Crystals that contain titanium: calculated density, volume per atom and formation energy

The table lists the density, volume per atom and formation energy of 10 crystals that contain titanium. All values were calculated with LDA in Quantum ESPRESSO 7.5.

| crystal | structure | density (g/cm³) | volume per atom (Å³) | formation energy (eV/atom) |
|---|---|---|---|---|
| TiMoN2 | P-6m2 | 7.65 | 9.3 | -1.389 |
| TiNbO4 | Cm | 4.65 | 12.2 | -3.129 |
| Hf3Ti2MoN6 | P-62m | 11.11 | 10.1 | -1.915 |
| BaTiS3 | cubic perovskite | 4.45 | 21.0 | -1.835 |
| TiMo | Cmme | 7.77 | 15.4 | -0.037 |
| BaTiS3 | Amm2 | 4.43 | 21.1 | -1.833 |
| TiSi | zinc blende | 2.78 | 22.7 | 0.695 |
| Ti3WO8 | Cm | 5.73 | 11.0 | -3.103 |
| TiSiC2 | P6_3mc | 3.68 | 11.3 | -0.101 |
| HfTiCN | P4/mmm | 9.94 | 10.5 | -1.604 |

The volume per atom ranges from 9.3 Å³ for TiMoN2 to 22.7 Å³ for TiSi. In most cases, a larger volume per atom goes with a lower density. BaTiS3 (cubic perovskite) and TiSiC2 go against this tendency. The volume per atom of BaTiS3 (cubic perovskite) is larger, 21.0 Å³ against 11.3 Å³. Yet its density is higher, 4.45 g/cm³ against 3.68 g/cm³. The higher density of BaTiS3 (cubic perovskite) comes from its heavier atoms. Their mean mass is 56.3 u, against 25.0 u for TiSiC2. The larger volume per atom of BaTiS3 (cubic perovskite) does not offset this. The volume per atom averages 10.0 Å³ over the 3 crystals that contain nitrogen. Over the rest it averages 16.4 Å³.